### Calculated densities of states near the Fermi level of crystals that contain gallium

Listed below are the densities of states near the Fermi level of 6 crystals that contain gallium, as obtained from calculations at the PBEsol+D3(BJ) level with VASP. The calculations were performed on structures that had been relaxed with PBEsol beforehand. The mean atomic mass is determined by the formula of each crystal and is therefore independent of the calculations.

| crystal | structure | DOS within 0.2 eV of the Fermi level (states/eV per atom) | mean atomic mass (u) |
|---|---|---|---|
| GaBSb2 | R3m | 0.1 | 81.01 |
| SrAl2Ga2 | Imm2 | 0.2 | 56.21 |
| CaAl2Ga2 | Imm2 | 0.3 | 46.70 |
| BaAl2Ga2 | Imm2 | 0.3 | 66.15 |
| GaInSb2 | Cm | 0.4 | 107.02 |
| Ga2InSb2As | P3m1 | 0.1 | 95.45 |

No consistent tendency in the density of states near the Fermi level can be read from the mean atomic mass for this set of crystals.